**Values of elastic constant C11, shear modulus and minimum optical phonon frequency in crystals of space group P-4m2**

The following table gives calculated elastic constant C11, shear modulus and minimum optical phonon frequency for 13 crystals of space group P-4m2. The calculations used PET-OMat-S as implemented in UPET.

```
crystal      C11 (GPa)  shear modulus (GPa)  min. optical phonon at Γ (cm⁻¹)
RuW7               517                109.0                             90.1
HfSiC2             307                 27.5                            201.1
V2Cu3Ir3           288                 81.4                             72.5
Mn3Co3Ni2N2        271                 78.9                            103.6
MnAl2ReSi2         223                 62.0                            129.8
Mn3Co3Pt2          213                 81.9                             88.8
Y2FeRuSi2          186                 51.9                            121.6
Mg3CdO4            178                 39.3                             87.8
NiPd2RuGe2         178                 37.2                             68.7
Ce4MnFe3Si4        163                 28.0                             21.6
LiLa2NiSb4         108                 29.1                             49.7
In2SbAs             78                 21.0                             43.6
Ni2SbBr             73                 13.2                             72.5
```

A higher minimum optical phonon frequency tends to go with a higher elastic constant C11, although not in every case. One departure from the trend concerns Y2FeRuSi2 and V2Cu3Ir3. The minimum optical phonon frequency is 121.6 cm⁻¹ for Y2FeRuSi2 and 72.5 cm⁻¹ for V2Cu3Ir3, while the elastic constant C11 is 186 GPa and 288 GPa respectively, so the elastic constant C11 of Y2FeRuSi2 is lower. HfSiC2 shows the highest minimum optical phonon frequency in the table (201.1 cm⁻¹), while Ce4MnFe3Si4 shows the lowest minimum optical phonon frequency (21.6 cm⁻¹). A mean minimum optical phonon frequency of 55.3 cm⁻¹ applies to the 3 crystals that contain antimony, while the rest average 98.6 cm⁻¹.